The minimum direct gaps in this table rest on calculations with HSE06@PBE in GPAW and cover 13 crystals that contain platinum. A separate method, PBE, supplies the relaxed crystal structures used here. The formula gives the mean atomic mass directly. It is not an outcome of the calculations.

```
crystal              minimum direct gap (eV)  mean atomic mass (u)
Li2PtP2O7 (Imma)                        2.58                  31.9
Sr3MgPtO6 (R-3c)                        4.30                  52.6
K2PtCl6 (Fm-3m)                         3.18                  54.0
Na2PtO2 (Immm)                          3.30                  54.6
Sr3ZnPtO6 (R-3c)                        4.17                  56.3
K2PtCl4 (P4/mmm)                        3.38                  59.3
In6PtGe2O9 (Fm-3m)                      2.36                  65.2
Li2Pt4BiAsO8 (P4mm)                     2.04                  75.4
CsRbPtBr3Cl3 (R3m)                      2.84                  84.4
PtS2 (Fd-3m)                            2.10                  86.4
CsTlPtBr3Cl3 (R3m)                      2.75                  97.6
PtSnSe4 (Imma)                          0.94                 104.9
K2PtI6 (Fm-3m)                          1.15                 115.0
```

Of all entries, Sr3MgPtO6 has the largest minimum direct gap (4.30 eV) and PtSnSe4 the smallest minimum direct gap (0.94 eV). A larger minimum direct gap generally goes along with a lower mean atomic mass in this table, although the trend is not strict. One exception involves K2PtCl4 and Li2PtP2O7. The minimum direct gap of K2PtCl4 (3.38 eV) exceeds that of Li2PtP2O7 (2.58 eV), while its mean atomic mass (59.3 u) is higher than that of Li2PtP2O7 (31.9 u). Another exception appears with Li2Pt4BiAsO8 and CsTlPtBr3Cl3. Although CsTlPtBr3Cl3 has the larger minimum direct gap, 2.75 eV compared with 2.04 eV for Li2Pt4BiAsO8, its mean atomic mass of 97.6 u is higher than that of Li2Pt4BiAsO8, which is 75.4 u. The calculations leave open whether all of these crystals can be made, and some of them exist only on paper.